Overview of transverse speed of sound, maximum zone-centre phonon frequency without LO shift and lattice parameter b in crystals of space group Ama2 that contain tin

Below are the transverse speed of sound, maximum zone-centre phonon frequency without LO shift and lattice parameter b of 7 crystals of space group Ama2 that contain tin. All values were calculated with SevenNet-l3i5 using SevenNet.

| crystal | transverse speed of sound (km/s) | max. phonon at Γ, no LO shift (cm⁻¹) | b (Å) |
|---|---|---|---|
| Mn2FeSn | 2.6 | 260.90 | 9.428 |
| Ag2HgSnS4 | 1.6 | 323.49 | 8.438 |
| MgAg2SnS4 | 1.8 | 336.28 | 8.302 |
| CdAg2SnS4 | 1.7 | 326.60 | 8.395 |
| AuPd2Sn | 1.1 | 157.33 | 10.296 |
| CdCu2SnTe4 | 1.6 | 168.73 | 8.859 |
| Ni2AuSn | 1.4 | 193.80 | 9.970 |

As a rule, a larger lattice parameter b goes with a lower maximum zone-centre phonon frequency without LO shift in this table, though not in every case. One exception is Mn2FeSn: its lattice parameter b is larger than that of CdCu2SnTe4 (9.428 Å against 8.859 Å), yet its maximum zone-centre phonon frequency without LO shift is higher (260.90 cm⁻¹ against 168.73 cm⁻¹). Of all entries, AuPd2Sn has the largest lattice parameter b, at 10.296 Å, and MgAg2SnS4 the smallest, at 8.302 Å.